For 8 films with (100) faces, we calculated the minimum direct gap and ionisation energy with AM05 as implemented in SIESTA 5.4.2. All structures were first relaxed with r2SCAN, a method other than the one used here.

```
crystal,crystal structure,film,minimum direct gap (eV),ionisation energy (eV)
Sc3InN4(100),I4/mmm,4.5 Å,1.44,3.7
YAl2N3(100),P2_1/m,11.1 Å,0.24,2.4
BaZn2P2(100),I4/mmm,7.9 Å,0.33,3.6
Al4GaSb5(100),Imm2,8.7 Å,0.82,4.6
Si3Sn(100),C2/m,"9.9 Å, H-capped",1.01,4.6
GaIn2Sb3(100),Imm2,4.5 Å,1.47,4.7
In2CuAsSe2(100),I-4m2,8.4 Å,0.34,4.6
GeSnO4(100),I-4m2,7.8 Å,1.84,6.5
```

Of all crystals listed, GeSnO4(100) has the highest ionisation energy (6.5 eV), while YAl2N3(100) has the lowest ionisation energy (2.4 eV). On the whole, the minimum direct gap and the ionisation energy rise together, with a larger minimum direct gap mostly matching a higher ionisation energy. A departure from this pattern appears for Sc3InN4(100) and Al4GaSb5(100). The minimum direct gap is larger for Sc3InN4(100) (1.44 eV) than for Al4GaSb5(100) (0.82 eV), yet the ionisation energy is lower for Sc3InN4(100) (3.7 eV) than for Al4GaSb5(100) (4.6 eV).